**Mean nearest-neighbour distance, minimum direct gap and electron affinity of films that contain gallium**

The mean nearest-neighbour distance, minimum direct gap and electron affinity given here for 14 films that contain gallium are results of LDA calculations run in CP2K.

```
crystal              crystal structure                     film  mean nearest-neighbour distance (Å)  minimum direct gap (eV)  electron affinity (eV)
AlGaSbAs(11-20)                   P3m1                    6.2 Å                               2.4668                    0.873                   4.762
AlGa2As3(010)                     Imm2                   12.1 Å                               2.4190                    1.359                   4.322
AlGaSbP(11-20)                     R3m                    8.2 Å                               2.4063                    1.177                   4.263
GaAgSe2(110)                     I-42d                    6.3 Å                               2.4017                    1.283                   4.551
GaInSeS(100)                    Pmn2_1                    7.7 Å                               2.3847                    1.179                   4.696
Al2GaAs2P(010)                    Imm2                   11.9 Å                               2.3718                    1.585                   4.251
Ga2AsP(11-20)                     P3m1                    7.8 Å                               2.3331                    1.755                   3.963
Ga3AsN2(010)                    Cmc2_1                    8.9 Å                               1.9741                    1.329                   4.195
AlGaPN(11-20)                      R3m                    7.1 Å                               1.9636                    0.990                   4.494
Y2Al4Ga3N9(010)                      –   14 Å, Y at the surface                               1.9197                    1.255                   2.051
Al4Ga3In2N9(010)                     –  14 Å, In at the surface                               1.9114                    0.411                   4.517
AlGaInN3(100)                     P2_1                    9.8 Å                               1.8919                    1.398                   4.282
Sc2Al5Ga3N10(11-20)                  –   8 Å, Sc at the surface                               1.8723                    2.327                   2.216
AlGaB2N4(11-20)                   P3m1                    7.2 Å                               1.5882                    2.175                   3.181
```

AlGaSbAs(11-20) has the largest electron affinity in the set, 4.762 eV, while Y2Al4Ga3N9(010) has the smallest electron affinity, 2.051 eV. A larger electron affinity mostly goes with a smaller minimum direct gap in this table. Al2GaAs2P(010) has a larger electron affinity than Y2Al4Ga3N9(010), 4.251 eV against 2.051 eV. Its minimum direct gap is nevertheless larger, 1.585 eV against 1.255 eV. Another exception concerns GaAgSe2(110) and AlGaSbP(11-20). The electron affinity of GaAgSe2(110) is larger (4.551 eV against 4.263 eV), but its minimum direct gap is larger (1.283 eV against 1.177 eV for AlGaSbP(11-20)). For the 7 crystals that contain nitrogen, the mean electron affinity is 3.562 eV, against 4.401 eV for the rest. A similar electron affinity does not imply a similar minimum direct gap: GaAgSe2(110) and Al4Ga3In2N9(010) have electron affinities of 4.551 eV and 4.517 eV but minimum direct gaps of 1.283 eV and 0.411 eV.